Table of maximum zone-centre phonon frequency without LO shift and mean nearest-neighbour distance for crystals that contain oxygen

For 8 crystals that contain oxygen, the maximum zone-centre phonon frequency without LO shift and mean nearest-neighbour distance were calculated with PBE in Quantum ESPRESSO and are given in the table.

| crystal | max. phonon at Γ, no LO shift (cm⁻¹) | mean nearest-neighbour distance (Å) |
|---|---|---|
| Mg2SnO4 (spinel) | 680.14 | 2.025 |
| SrPbO3 (cubic perovskite) | 580.02 | 2.319 |
| Li2TaNbO6 (R-3) | 868.42 | 1.998 |
| Mg2ZnO3 (Immm) | 474.04 | 2.125 |
| Ti2N2O (Cc) | 805.47 | 1.886 |
| LiIO3 (P6_3) | 769.10 | 1.889 |
| ZrTi3O8 (P-4m2) | 659.33 | 1.981 |
| BaNa2MgP2O8 (P-3) | 1076.24 | 1.809 |

The maximum zone-centre phonon frequency without LO shift ranges from 474.04 cm⁻¹ for Mg2ZnO3 to 1076.24 cm⁻¹ for BaNa2MgP2O8. A tendency is seen for the maximum zone-centre phonon frequency without LO shift to be lower in crystals whose mean nearest-neighbour distance is larger. Li2TaNbO6 does not follow this tendency. Compared with LiIO3, it has the larger mean nearest-neighbour distance (1.998 Å against 1.889 Å), but the higher maximum zone-centre phonon frequency without LO shift (868.42 cm⁻¹ against 769.10 cm⁻¹).